# Mean nearest-neighbour distance and elastic constant C33, computed for crystals of space group P4/mmm

Calculations with PBE in SIESTA 5.4.2 gave the mean nearest-neighbour distance and elastic constant C33 of 9 crystals of space group P4/mmm shown in the table.

| crystal | mean nearest-neighbour distance (Å) | C33 (GPa) |
|---|---|---|
| TaCo2Ru | 2.636 | 370.6 |
| NiRu | 2.598 | 325.0 |
| YAlN2 | 2.299 | 324.9 |
| ScGaN2 | 2.213 | 310.2 |
| SrZnO2 | 2.414 | 201.2 |
| LaH2F | 2.316 | 177.0 |
| SrPbO2 | 2.611 | 164.9 |
| CaMgH4 | 2.172 | 125.2 |
| SrLi4Se2Br2 | 2.654 | 38.7 |

There is no evident relation between mean nearest-neighbour distance and elastic constant C33 among these crystals. Similar mean nearest-neighbour distance does not imply similar elastic constant C33: YAlN2 has 2.299 Å and 324.9 GPa, LaH2F has 2.316 Å and 177.0 GPa. Mean nearest-neighbour distance: maximum 2.654 Å for SrLi4Se2Br2, minimum 2.172 Å for CaMgH4.